# Table of lattice parameter a and band gap for crystals of space group P-43m

The table lists the lattice parameter a and band gap of 6 crystals of space group P-43m, as calculated with revPBE+D3 in SIESTA.

```
crystal    a (Å)  band gap (eV)
Ga4AsP3   5.5620            1.4
Ga4SbP3   5.6774            0.5
Zn3HgSe4  5.7469            1.0
ZnHg3Se4  5.9717            0.0
GaIn3As4  6.0670            0.0
GaIn3Sb4  6.5019            0.0
```

- The lattice parameter a ranges from 5.5620 Å for Ga4AsP3 to 6.5019 Å for GaIn3Sb4.
- In most cases, the lattice parameter a is smaller where the band gap is larger.
- One departure is seen for Zn3HgSe4, whose band gap of 1.0 eV is larger than the 0.5 eV of Ga4SbP3, while its lattice parameter a of 5.7469 Å is larger than the 5.6774 Å of Ga4SbP3.